# Crystals of space group P6_3/mmc that contain hydrogen: volume per atom and density

This table contains 6 crystals of space group P6_3/mmc that contain hydrogen. Their volume per atom and density were computed with PET-OMAD-S in UPET 0.3.1. The mean atomic mass follows from the composition and is therefore not a calculated result.

| crystal | volume per atom (Å³) | density (g/cm³) | mean atomic mass (u) |
|---|---|---|---|
| LiH | 9.034 | 0.731 | 4 |
| CaHCl | 16.448 | 2.576 | 26 |
| PbHCl | 19.002 | 7.098 | 81 |
| SrHCl | 19.187 | 3.579 | 41 |
| CaHI | 21.455 | 4.334 | 56 |
| BaHCl | 22.536 | 4.268 | 58 |

A larger volume per atom is in general accompanied by a higher mean atomic mass. The tendency is not followed by CaHI and PbHCl. Although the volume per atom of CaHI is larger (21.455 Å³ against 19.002 Å³), its mean atomic mass is lower than that of PbHCl (56 u against 81 u). A steady rise of the volume per atom is found along the series CaHCl 16.448 Å³, SrHCl 19.187 Å³, BaHCl 22.536 Å³, where only one element changes down a group.